# Calculated volume per atom, formation energy, density of states near the Fermi level and density of crystals of space group P4mm

Calculated volume per atom, formation energy, density of states near the Fermi level and density (method RPBE, code VASP 6.6.1) are tabulated for 6 crystals of space group P4mm.

| crystal | volume per atom (Å³) | formation energy (eV/atom) | DOS within 0.2 eV of the Fermi level (states/eV per atom) | density (g/cm³) |
|---|---|---|---|---|
| Co2Ni2Pt3Ru | 13.4 | -0.036 | 1.316 | 14.29 |
| Nb2Si2CN | 11.8 | -0.190 | 0.341 | 6.27 |
| Nb2W2CN | 13.0 | -0.486 | 0.357 | 12.31 |
| Zr2Nb2CN | 15.4 | -0.596 | 0.676 | 7.07 |
| Ti2ZnN2 | 15.7 | -0.706 | 0.528 | 4.00 |
| Ti2CdN2 | 17.2 | -0.722 | 0.542 | 4.55 |

The largest volume per atom belongs to Ti2CdN2 and the smallest volume per atom to Nb2Si2CN. Where the formation energy is higher, the volume per atom is usually smaller. Co2Ni2Pt3Ru has a higher formation energy than Nb2Si2CN, -0.036 eV/atom against -0.190 eV/atom, but a larger volume per atom, 13.4 Å³ against 11.8 Å³. This runs against the trend. Of the entries, 3 contain niobium. Their mean volume per atom is 13.4 Å³, compared with 15.4 Å³ for the remainder.

With RPBE, calculated volumes usually exceed measured ones a little. Densities are correspondingly a little low.